# Crystals of three elements: mean nearest-neighbour distance, minimum direct gap and shear modulus

All values in this table were calculated with r2SCAN+D3(BJ), using GPAW. It covers the mean nearest-neighbour distance, minimum direct gap and shear modulus of 16 crystals of three elements.

| crystal | structure | mean nearest-neighbour distance (Å) | minimum direct gap (eV) | shear modulus (GPa) |
|---|---|---|---|---|
| Ga4Te3Se | Pm | 2.5153 | 0.9 | 17.3 |
| LaAlTe3 | P3m1 | 2.8100 | 0.8 | 13.7 |
| HfSnS4 | P3m1 | 2.5538 | 2.1 | 23.5 |
| ZnHgSe2 | P6_3mc | 2.4914 | 0.3 | 19.3 |
| Al2TeSe | P6_3mc | 2.5459 | 1.9 | 16.7 |
| Zn4TeS3 | P3m1 | 2.3498 | 0.8 | 32.5 |
| LiInTe2 | I-42d | 2.7508 | 2.0 | 11.9 |
| CsPbI3 | cubic perovskite | 3.4038 | 1.6 | 8.3 |
| Si3GeS8 | I-42m | 2.1554 | 1.8 | 21.3 |
| Mg3ICl5 | P31m | 2.5320 | 5.6 | 11.7 |
| AlBP2 | R3m | 2.0788 | 1.8 | 78.5 |
| AlIn3Sb4 | Pmm2 | 2.7384 | 0.6 | 25.4 |
| GaIn3Te4 | P3m1 | 2.7427 | 0.6 | 14.1 |
| HgCdTe2 | P3m1 | 2.8216 | 0.3 | 13.5 |
| ZnCdTe2 | P3m1 | 2.6770 | 1.3 | 18.2 |
| Zn2SeS | P-4m2 | 2.3561 | 2.3 | 33.5 |

As a rule, where the shear modulus was higher, the mean nearest-neighbour distance was smaller. Against the tendency, AlIn3Sb4 shows a higher shear modulus than Ga4Te3Se (25.4 GPa vs. 17.3 GPa), while its mean nearest-neighbour distance is larger (2.7384 Å vs. 2.5153 Å). The shear modulus was highest for AlBP2 (78.5 GPa) and lowest for CsPbI3 (8.3 GPa).